Calculated mean nearest-neighbour distance and density for crystals of space group P6_3/mmc that contain silicon

For 6 crystals of space group P6_3/mmc that contain silicon, the mean nearest-neighbour distance and density were calculated with r2SCAN using GPAW 26.7.0, and the results are given below.

```
crystal  mean nearest-neighbour distance (Å)  density (g/cm³)
Zr2InSi                               2.7449             6.03
Pd2Si                                 2.5348             9.37
Pt2Si                                 2.4983            15.36
ZrBeSi                                2.3741             4.88
Ni2Si                                 2.3142             7.53
Nb4SiC3                               2.2691             7.21
```

For these crystals, knowing the density says little about the mean nearest-neighbour distance. The mean nearest-neighbour distance does not change in one direction along the series Ni2Si 2.3142 Å, Pd2Si 2.5348 Å, Pt2Si 2.4983 Å, although only one element moves down its group. The largest mean nearest-neighbour distance belongs to Zr2InSi, at 2.7449 Å, while Nb4SiC3 has the smallest, at 2.2691 Å.